**Values of electron affinity and ionisation energy for films with (010) faces**

The electron affinity and ionisation energy shown here for 11 films with (010) faces come from PBE calculations run in SIESTA. Before these calculations, all structures had been relaxed with PBEsol.

```json
[
  {"crystal": "TiVO4(010)", "crystal structure": "Pc", "film": "9.1 Å", "electron affinity (eV)": 5.273, "ionisation energy (eV)": 5.30},
  {"crystal": "Nb2AsP(010)", "crystal structure": "Imm2", "film": "3.4 Å", "electron affinity (eV)": 4.733, "ionisation energy (eV)": 4.80},
  {"crystal": "MnSbS2Br(010)", "crystal structure": "C2/m", "film": "7.6 Å", "electron affinity (eV)": 4.363, "ionisation energy (eV)": 5.15},
  {"crystal": "Si2GeC(010)", "crystal structure": "Cm", "film": "6.9 Å", "electron affinity (eV)": 4.274, "ionisation energy (eV)": 4.35},
  {"crystal": "SnS(010)", "crystal structure": "Pnma", "film": "6.0 Å", "electron affinity (eV)": 4.166, "ionisation energy (eV)": 4.85},
  {"crystal": "Ge4Te2SeS(010)", "crystal structure": "Cm", "film": "10.0 Å", "electron affinity (eV)": 3.996, "ionisation energy (eV)": 4.67},
  {"crystal": "Ga2Se3(010)", "crystal structure": "Cc", "film": "11.7 Å", "electron affinity (eV)": 3.911, "ionisation energy (eV)": 5.28},
  {"crystal": "Pb2TeSe(010)", "crystal structure": "Pmc2_1", "film": "22.6 Å", "electron affinity (eV)": 3.334, "ionisation energy (eV)": 3.44},
  {"crystal": "K2BiSbTe4(010)", "crystal structure": "C2/m", "film": "11.2 Å", "electron affinity (eV)": 3.178, "ionisation energy (eV)": 4.11},
  {"crystal": "CaMgSi(010)", "crystal structure": "Pnma", "film": "11.0 Å", "electron affinity (eV)": 2.858, "ionisation energy (eV)": 3.00},
  {"crystal": "HfO2(010)", "crystal structure": "P2_1/c", "film": "7.7 Å", "electron affinity (eV)": 1.274, "ionisation energy (eV)": 3.50}
]
```

The ionisation energy ranges from 3.00 eV for CaMgSi(010) up to 5.30 eV for TiVO4(010). On the whole, a higher ionisation energy goes along with a larger electron affinity in this table. Compare Ga2Se3(010) with Nb2AsP(010). Although the ionisation energy of Ga2Se3(010) is higher (5.28 eV against 4.80 eV), its electron affinity is smaller, at 3.911 eV against 4.733 eV. The ionisation energy hardly tells Pb2TeSe(010) and HfO2(010) apart (3.44 eV against 3.50 eV). The electron affinity does, with 3.334 eV against 1.274 eV.